# Calculated effective hole mass, effective electron mass and band gap of crystals of space group R3m

The effective hole mass, effective electron mass and band gap listed here for 6 crystals of space group R3m are calculated values (vdW-DF-C09, SIESTA 5.4.2). Structures were relaxed beforehand with PBE. Mean atomic masses come from the chemical formulas, not from the calculations.

```
crystal	hole mass (mₑ)	electron mass (mₑ)	mean atomic mass (u)	band gap (eV)
Si3SnO8	2.0	0.9	27.58	2.96
CsLiNb2O6	1.8	1.4	42.17	2.85
Si3GeO8	1.7	0.8	23.74	4.56
ZrSi3O8	1.7	0.7	25.29	4.65
NaSc3HgSbAs3	0.6	0.1	78.33	0.33
NaSc3HgSb3As	0.6	0.1	88.74	0.35
```

A larger effective electron mass generally goes with a larger effective hole mass here, though not in every case. Not every pair fits. Although the effective electron mass of CsLiNb2O6 is larger than that of Si3SnO8 (1.4 mₑ, 0.9 mₑ), its effective hole mass, 1.8 mₑ, is smaller than the 2.0 mₑ of Si3SnO8. Averaged over the 3 crystals that contain silicon, the effective hole mass is 1.8 mₑ, against 1.0 mₑ for the rest.